### Calculated Debye temperature and lattice parameter a for crystals with the zinc-blende structure

This entry holds the Debye temperature and lattice parameter a of 9 crystals with the zinc-blende structure, as calculated with PET-OMat-S in UPET 0.3.1.

\begin{tabular}{lrr}
\hline
crystal & elastic Debye temperature (K) & a (Å) \\
\hline
HgTe & 154 & 6.6690 \\
InSb & 175 & 6.6340 \\
AlN & 939 & 4.4019 \\
NbC & 406 & 4.8623 \\
HgS & 173 & 5.9985 \\
ZrC & 371 & 5.0932 \\
NiN & 275 & 4.3167 \\
HgSe & 149 & 6.2707 \\
ZnO & 398 & 4.6287 \\
\hline
\end{tabular}

The highest Debye temperature in the table belongs to AlN (939 K), the lowest to HgSe (149 K). Crystals with a larger lattice parameter a tend to have a lower Debye temperature, though not in every case. NbC and NiN go against this tendency. NbC has the larger lattice parameter a (4.8623 Å against 4.3167 Å), yet its Debye temperature is higher (406 K against 275 K). The series HgS 173 K, HgSe 149 K, HgTe 154 K shows no steady trend in the Debye temperature down the group.